**Calculated formation energy and mean nearest-neighbour distance for crystals that contain silicon**

This section reports calculated formation energy and mean nearest-neighbour distance for 9 crystals that contain silicon. All values come from PET-OMat-S calculations carried out in UPET.

| crystal | formation energy (eV/atom) | mean nearest-neighbour distance (Å) |
|---|---|---|
| BeSiN2 (I-42d) | -1.287 | 1.762 |
| HfSi2N4 (Cc) | -1.171 | 1.767 |
| FeNi3Si2 (Amm2) | -0.334 | 2.354 |
| NiIrSiGe (Pmc2_1) | -0.449 | 2.383 |
| Mn4SiGe3 (R3) | -0.207 | 2.397 |
| Zr3NiSi4 (Pm) | -0.626 | 2.510 |
| La2Ni4SiGe3 (Amm2) | -0.717 | 2.516 |
| Si2Ge3Sn3 (P3m1) | 0.137 | 2.559 |
| SiBi7 (Pm-3m) | 0.235 | 3.218 |

Taken as a whole, the table suggests that a higher formation energy usually accompanies a larger mean nearest-neighbour distance. An exception is La2Ni4SiGe3 compared with FeNi3Si2: although the mean nearest-neighbour distance of La2Ni4SiGe3 is larger (2.516 Å against 2.354 Å), its formation energy is lower (-0.717 eV/atom against -0.334 eV/atom). The formation energies of Zr3NiSi4 and Si2Ge3Sn3, at -0.626 eV/atom and 0.137 eV/atom, are well apart, even though their mean nearest-neighbour distances are nearly equal at 2.510 Å and 2.559 Å. The highest formation energy in the table belongs to SiBi7 (0.235 eV/atom). The lowest formation energy belongs to BeSiN2 (-1.287 eV/atom).